For 9 crystals that contain aluminium I computed minimum direct gaps at the DD-r2SCANH level in VASP. The table gives the values. The crystal structures were relaxed beforehand with r2SCAN. Unlike the other values, the mean atomic mass follows from the formula alone.

```
crystal            mean atomic mass (u)  minimum direct gap (eV)
AlGaInSb3 (Imm2)                  96.13                     0.89
Al2InAs3 (I-4m2)                  65.59                     1.99
Sc2AlInN4 (Cmmm)                  35.97                     2.00
Al2CO (R-3m)                      20.49                     2.24
Mg2AlCuS4 (I-42m)                 33.42                     4.05
Al2Se3 (I4_1md)                   58.18                     4.29
Al2GaN3 (P4/nmm)                  27.62                     4.36
Al2S3 (I4_1md)                    30.03                     5.25
AlN (wurtzite)                    20.49                     6.55
```

As a rule, the minimum direct gap is smaller where the mean atomic mass is higher, though not in every case. This does not hold for Al2S3 and Al2CO. Although Al2S3 has the higher mean atomic mass (30.03 u against 20.49 u), its minimum direct gap of 5.25 eV is larger than that of Al2CO, 2.24 eV.